Crystals that contain manganese and their calculated bulk modulus and volume per atom

For each of 11 crystals that contain manganese, the workflow calculated the bulk modulus and volume per atom with rigid-ion Morse, using LAMMPS 22 Jul 2025. The results are collected in the following table.

| crystal | bulk modulus (GPa) | volume per atom (Å³) |
|---|---|---|
| Mn3Co2O5 (R-3m) | 139.44 | 10.4 |
| MnZn5O6 (Cm) | 136.88 | 12.0 |
| Ti2Mn3NiO8 (R-3m) | 141.13 | 11.4 |
| TiMnNiO4 (Imma) | 150.72 | 11.1 |
| Ti2MnNi3O8 (R-3m) | 161.55 | 10.8 |
| CaMnSnO4 (Imma) | 115.75 | 13.9 |
| TiMnZnO4 (Imma) | 142.01 | 11.3 |
| MnSiO3 (R-3) | 162.62 | 9.8 |
| Mg3MnO4 (C2/m) | 156.49 | 9.9 |
| ZrMn2GeO6 (R3) | 194.15 | 11.2 |
| MnZn2O3 (Imm2) | 126.97 | 12.4 |

Across the table, crystals with a higher bulk modulus mostly have a smaller volume per atom, although the link is not strict. One exception is ZrMn2GeO6 compared with Mn3Co2O5. Although the bulk modulus of ZrMn2GeO6 is higher, at 194.15 GPa against 139.44 GPa, its volume per atom of 11.2 Å³ is larger than the 10.4 Å³ of Mn3Co2O5.